**Calculated elastic constant C12 and minimum optical phonon frequency of crystals that contain aluminium**

This table contains 8 crystals that contain aluminium. Their elastic constant C12 and minimum optical phonon frequency were computed in MACE with MACE-MPA-0. The mean atomic mass in the table is not a result of the calculations but follows from the formula.

```
crystal      structure  mean atomic mass (u)  C12 (GPa)  min. optical phonon at Γ (cm⁻¹)
AlBiSbAs           R3m                 108.2      42.47                               29
Al2CoNi           P4mm                  42.9     158.49                              148
Al3CuRu           I4mm                  49.1     125.91                              122
VAlCo2         Heusler                  48.9     190.99                              195
TiAlNi2        Heusler                  48.1     139.61                              133
AlGa2BAs2N2       P3m1                  44.4      57.50                               55
AlIn2BSb4        P-4m2                  94.3      23.75                               41
TiAl2Ag         P4/mmm                  52.4      72.70                              131
```

Where the minimum optical phonon frequency is higher, the elastic constant C12 is mostly higher too. Against the trend, a higher minimum optical phonon frequency is found for AlIn2BSb4 than for AlBiSbAs (41 cm⁻¹ and 29 cm⁻¹), whereas the elastic constant C12 of AlIn2BSb4 is lower: 23.75 GPa, compared with 42.47 GPa. Although TiAlNi2 and TiAl2Ag have almost equal minimum optical phonon frequencies (133 cm⁻¹ and 131 cm⁻¹), their elastic constants C12 are clearly different, at 139.61 GPa and 72.70 GPa. Of all entries, VAlCo2 has the highest minimum optical phonon frequency, at 195 cm⁻¹, while AlBiSbAs has the lowest, at 29 cm⁻¹.

These calculations do not establish that all of the crystals can be made. Some of them exist only on paper.